## Calculated ionisation energy, minimum direct gap and electron affinity of films with (110) faces

The following table gives calculated values for 9 films with (110) faces: the ionisation energy, minimum direct gap and electron affinity, obtained with PBEsol in VASP 6.6.1.

```
crystal        crystal structure                   film  ionisation energy (eV)  minimum direct gap (eV)  electron affinity (eV)
Li3ICl2(110)              I4/mmm                  5.5 Å                   6.722                      5.2                     1.6
SrSe(110)              rock salt                 19.7 Å                   4.140                      1.7                     2.5
SnC(110)             zinc blende        7.1 Å, H-capped                   4.567                      2.2                     2.5
ZnCl2(110)                 I-42d                  9.7 Å                   7.636                      3.7                     3.9
InP(110)                       –  8 Å, P at the surface                   5.225                      1.3                     4.0
Ca2Ge3O8(110)               C2/m                  5.1 Å                   7.063                      3.1                     4.0
LaVN2F2(110)                Imma                 10.7 Å                   5.481                      1.5                     4.0
GaN(110)             zinc blende                 11.3 Å                   5.819                      1.6                     4.3
HgSe(110)            zinc blende                  6.5 Å                   5.271                      0.7                     4.6
```

The electron affinity mostly runs against the minimum direct gap: crystals with a larger minimum direct gap generally show a smaller electron affinity. The trend does not hold for Ca2Ge3O8(110) and SrSe(110). Although Ca2Ge3O8(110) has the larger minimum direct gap, 3.1 eV compared with 1.7 eV, its electron affinity of 4.0 eV is larger than that of SrSe(110), 2.5 eV. With 4.6 eV, the electron affinity of HgSe(110) is the largest in the table. The electron affinity of Li3ICl2(110), 1.6 eV, is the smallest.